# Calculated values of maximum shift of a host atom and outward shift of the neighbours for point defects in crystals that contain carbon

The table lists the maximum shift of a host atom and outward shift of the neighbours of 9 point defects in crystals that contain carbon, which we calculate with PET-MAD-S 1.6 in UPET.

| crystal | crystal structure | defect | max. shift of a host atom (Å) | mean outward shift of neighbours (Å) |
|---|---|---|---|---|
| Si3GeC2 | C222 | Si vacancy (next to 3 C and 1 Ge), cell of 23 atoms | 1.845 | -0.4 |
| Si4SnC5 | P3m1 | Si-on-Sn antisite, cell of 40 atoms | 0.229 | -0.2 |
| TiNbCN | R3m | Nb-on-Ti antisite, cell of 28 atoms | 0.044 | 0.0 |
| SiC | R3m | C vacancy (site 4 of 5), cell of 39 atoms | 0.108 | 0.1 |
| Nb3W2C2N3 | P3m1 | W vacancy (site 1 of 2), cell of 39 atoms | 0.165 | 0.1 |
| ZrTaAlC | P-3m1 | Zr vacancy, cell of 31 atoms | 0.109 | 0.1 |
| TaSiC2 | P6_3mc | Si vacancy, cell of 31 atoms | 0.205 | 0.2 |
| MoSiC2 | R3m | Si vacancy, cell of 27 atoms | 0.285 | 0.3 |
| Si2GeC | Pmn2_1 | Si-on-C antisite, cell of 32 atoms | 0.297 | 0.3 |

Sorting by maximum shift of a host atom leaves the outward shift of the neighbours without a clear pattern. The maximum shift of a host atom ranges from 0.044 Å for the Nb-on-Ti antisite in TiNbCN to 1.845 Å for the Si vacancy in Si3GeC2.